Below are the gap between filled and empty levels and maximum shift of a host atom of 12 point defects in crystals that contain zinc. None of these numbers comes from experiment. They were all calculated in Quantum ESPRESSO at the PBE level.

| crystal | crystal structure | defect | gap between filled and empty levels (eV) | max. shift of a host atom (Å) |
|---|---|---|---|---|
| Zn3Cd2SeS4 | R3m | S vacancy (site 1 of 4), cell of 29 atoms | 0.6 | 0.93 |
| ZnCd4TeSe4 | R3m | Se vacancy (site 3 of 4), cell of 29 atoms | 0.2 | 0.67 |
| ZnGeO3 | R-3 | Ge vacancy, cell of 39 atoms | 0.0 | 0.47 |
| Zn2GeSnO6 | R3 | Sn vacancy, cell of 39 atoms | 0.0 | 0.46 |
| LaZnSbO | P4/nmm | Sb vacancy, cell of 31 atoms | 0.0 | 0.34 |
| MgZn2CdO4 | P3m1 | O vacancy (site 7 of 8), cell of 47 atoms | 0.1 | 0.33 |
| ZnBeO2 | I-42d | O vacancy, cell of 31 atoms | 1.8 | 0.33 |
| ZnTe | zinc blende | F interstitial, cell of 33 atoms | 0.0 | 0.31 |
| ZnCdTeSe | Cm | Zn-on-Cd antisite, +2.25% biaxial strain in the (11-20) plane, cell of 32 atoms | 0.4 | 0.15 |
| Zn2SeS | P-4m2 | Zn interstitial, cell of 33 atoms | 0.0 | 0.12 |
| Mg3ZnO4 | R-3m | Zn vacancy, cell of 31 atoms | 0.0 | 0.10 |
| MgZn5O6 | P3m1 | Mg-on-Zn antisite (site 5 of 5), cell of 36 atoms | 1.1 | 0.02 |

Now compare gap between filled and empty levels and maximum shift of a host atom. In this table there is no clear relation between them. Compare two groups. Group one: the 3 crystals that contain magnesium, with a mean maximum shift of a host atom of 0.15 Å. Group two: the rest, with 0.42 Å. In this set, the S vacancy in Zn3Cd2SeS4 has the largest maximum shift of a host atom: 0.93 Å. The Mg-on-Zn antisite in MgZn5O6 lies at the other end, with 0.02 Å.